Calculations with HLE16 in VASP give the effective hole mass and band gap of 8 crystals that contain gallium, collected in the table below. The atoms sit where a prior relaxation with r2SCAN placed them.

| crystal | hole mass (mₑ) | band gap (eV) |
|---|---|---|
| Mg2GaAgS4 (I-42m) | 2.8 | 3.5 |
| Mg2GaAuS4 (I-42m) | 2.9 | 2.7 |
| YAl2Ga3N6 (P-4m2) | 1.2 | 2.5 |
| Al3GaC3 (Pm) | 0.7 | 1.5 |
| AlGaCu2Te2Se2 (C2) | 0.5 | 1.4 |
| Ga6SbAsP4 (C222) | 0.2 | 1.3 |
| Al3Ga5C6 (Pm) | 0.5 | 1.0 |
| AlGa7C6 (Pm) | 0.5 | 0.9 |

As a rule, effective hole mass and band gap rise together in this table. AlGa7C6 and Ga6SbAsP4 go against this tendency. AlGa7C6 has the larger effective hole mass (0.5 mₑ against 0.2 mₑ), yet its band gap is smaller than that of Ga6SbAsP4: 0.9 eV compared with 1.3 eV. Split the table in two. The 5 crystals that contain aluminium average 0.7 mₑ in effective hole mass, the remainder 2.0 mₑ.